For 9 crystals of space group P3m1 I calculated the density of states near the Fermi level and volume per atom with vdW-DF-C09, using SIESTA. The results are in the table.

```
crystal      DOS within 0.2 eV of the Fermi level (states/eV per atom)  volume per atom (Å³)
CoNiRuSi6                                                        0.383                 13.68
In2SbP                                                           0.057                 30.47
CaAlCuSb2                                                        0.079                 25.60
HfTeS                                                            0.213                 25.40
Al3NiRhIr                                                        0.528                 13.07
NiPtSi                                                           0.430                 13.29
Mo3Ge2Sn2C3                                                      0.522                 17.58
ZrTeSe                                                           0.225                 27.09
NbWC                                                             0.365                 13.10
```

As a rule in this table, a larger volume per atom goes together with a lower density of states near the Fermi level. One pair that does not fit is Mo3Ge2Sn2C3 (volume per atom 17.58 Å³, density of states near the Fermi level 0.522 states/eV per atom) and NbWC (volume per atom 13.10 Å³, density of states near the Fermi level 0.365 states/eV per atom). The volume per atom of Mo3Ge2Sn2C3 is larger, and still its density of states near the Fermi level is higher. Of all entries, Al3NiRhIr comes out with the highest density of states near the Fermi level (0.528 states/eV per atom). The lowest density of states near the Fermi level is that of In2SbP, at 0.057 states/eV per atom.